# Antimony-doped crystals, calculated maximum gap near the Fermi level and substitution energy

Given below: maximum gap near the Fermi level and substitution energy of 13 antimony-doped crystals. All values were calculated with r2SCAN, using GPAW.

\begin{tabular}{lrrrr}
\hline
crystal & crystal structure & defect & max. gap near the Fermi level (eV) & substitution energy (eV) \\
\hline
HfSn3S8 & R-3m & Sb-doped, cell of 24 atoms & 0.21 & 0.959 \\
SiSn & zinc blende & Sb-doped, cell of 32 atoms & 0.51 & 0.956 \\
CdS2 & Pa-3 & Sb-doped, cell of 24 atoms & 1.04 & 1.521 \\
GeSiC2 & P-4m2 & Sb-doped, cell of 32 atoms & 1.68 & 3.043 \\
Zn2TeSe & P-4m2 & Sb-doped, cell of 32 atoms & 1.22 & 2.254 \\
Al4C3 & R-3m & Sb-doped, cell of 63 atoms & 1.10 & 6.492 \\
GeSnTeS & R3m & Sb-doped, cell of 28 atoms & 0.31 & 0.739 \\
MgZnO2 & Pm & Sb-doped, cell of 24 atoms & 1.52 & 6.206 \\
SiGeO4 & Cmmm & Sb-doped, cell of 24 atoms & 2.62 & 4.017 \\
ZnHgS2 & R3m & Sb-doped, cell of 28 atoms & 1.07 & 3.028 \\
CaMg2Bi2 & P-3m1 & Sb-doped, cell of 30 atoms & 1.12 & -0.446 \\
SiGe6 & R-3m & Sb-doped, cell of 42 atoms & 0.39 & 1.034 \\
CsCdBr3 & P6\_3/mmc & Sb-doped, cell of 30 atoms & 2.82 & 3.145 \\
\hline
\end{tabular}

Range of the substitution energy: from −0.446 eV for Sb-doped CaMg2Bi2 to 6.492 eV for Sb-doped Al4C3. Crystals with a higher substitution energy mostly have a larger maximum gap near the Fermi level as well. This does not hold for Sb-doped Al4C3 and Sb-doped GeSiC2. The substitution energy of Sb-doped Al4C3, 6.492 eV, exceeds the 3.043 eV of Sb-doped GeSiC2, but the maximum gap near the Fermi level of Sb-doped Al4C3 is smaller: 1.10 eV against 1.68 eV. Of the crystals, 3 contain tin. Their mean substitution energy is 0.885 eV, against 3.029 eV for the others. The energies below are for neutral defects, with the pure elements as the source and sink of exchanged atoms.